Crystals of two elements compared by volume per atom and density

The 10 crystals of two elements in this table are compared by volume per atom and density. The calculations used vdW-DF-cx and were run in SIESTA. No calculation is involved in the mean atomic mass, which follows from the composition given by the formula.

| crystal | volume per atom (Å³) | density (g/cm³) | mean atomic mass (u) |
|---|---|---|---|
| K2Se (antifluorite) | 37.69 | 2.31 | 52 |
| CdS (wurtzite) | 25.12 | 4.78 | 72 |
| CsH (rock salt) | 32.40 | 3.43 | 67 |
| LiCl (rock salt) | 16.87 | 2.09 | 21 |
| SiC (wurtzite) | 10.60 | 3.14 | 20 |
| CaF2 (fluorite) | 13.58 | 3.18 | 26 |
| KI (rock salt) | 44.09 | 3.13 | 83 |
| BeTe (zinc blende) | 22.46 | 5.05 | 68 |
| HgSe (zinc blende) | 30.16 | 7.70 | 140 |
| BaC2 (R-3m) | 18.96 | 4.71 | 54 |

With some exceptions, the crystals with higher mean atomic masses are also those with larger volumes per atom. Compare CdS (mean atomic mass 72 u, volume per atom 25.12 Å³) with K2Se (mean atomic mass 52 u, volume per atom 37.69 Å³). The mean atomic mass is higher for CdS, but the volume per atom is smaller, contrary to the tendency. The volume per atom ranges from 10.60 Å³ for SiC to 44.09 Å³ for KI.